Here 9 films with (110) faces are set out with their surface energy and density of states near the Fermi level. None of these figures is measured: each was computed with rev-vdW-DF2 in CP2K.

| crystal | crystal structure | film | surface energy (J/m²) | DOS within 0.2 eV of the Fermi level (states/eV per atom) |
|---|---|---|---|---|
| Hf2CN(110) | P4/mmm | 6.8 Å | 2.003 | 0.3 |
| InP(110) | rock salt | 7.8 Å | 0.739 | 0.4 |
| HfTiN2(110) | P4/mmm | 6.6 Å | 1.732 | 0.4 |
| WSiGe(110) | I4mm | 18.4 Å | 2.187 | 0.5 |
| HfPdBi(110) | I4mm | 9.6 Å | 1.173 | 0.6 |
| W(110) | bcc | 11.2 Å | 3.668 | 0.7 |
| CaHg(110) | CsCl type | 10.5 Å | 0.718 | 0.7 |
| TiNbGa2(110) | Pmmm | 9.1 Å | 1.731 | 0.9 |
| Ti2AlCu(110) | Pmmm | 9.2 Å | 1.935 | 1.1 |

Looking down the surface energy column, the values run from 0.718 J/m² for CaHg(110) up to 3.668 J/m² for W(110). Knowing the surface energy of a crystal in this table tells us little about its density of states near the Fermi level. Compare HfTiN2(110) and TiNbGa2(110). Their surface energies are nearly equal (1.732 J/m² and 1.731 J/m²), whereas the density of states near the Fermi level is 0.4 states/eV per atom for the one and 0.9 states/eV per atom for the other.